### Computed electron affinity, layer spacing, mean nearest-neighbour distance and energy above the bulk across sheets that contain molybdenum

For this screening we calculated the electron affinity, layer spacing, mean nearest-neighbour distance and energy above the bulk of 6 sheets that contain molybdenum using r2SCAN+rVV10 as implemented in the unnamed plane-wave code, and the results are collected in the table.

```
crystal      form  electron affinity (eV)  layer spacing (Å)  mean nearest-neighbour distance (Å)  energy above the bulk (J/m²)
MoO3     2 layers                    6.60             6.9311                               1.7545                          0.42
MoS2     3 layers                    4.41             6.2106                               2.4034                          0.38
MoSe2    3 layers                    4.10             6.5700                               2.5271                          0.38
MoTe4Br  2 layers                    4.01             6.6714                               2.7552                          0.32
MoTe2    3 layers                    3.97             7.1010                               2.7201                          0.38
WMoTe4   4 layers                    3.89             7.1101                               2.7206                          0.38
```

As a rule, though not without exceptions, a crystal with a larger electron affinity in this table has a smaller mean nearest-neighbour distance. Not every crystal fits, though. MoTe4Br has an electron affinity of 4.01 eV against 3.97 eV for MoTe2, but its mean nearest-neighbour distance, at 2.7552 Å, is larger than the 2.7201 Å of MoTe2. Of all the crystals, 3 contain tellurium. Their mean electron affinity is 3.96 eV, against 5.04 eV for the remaining ones.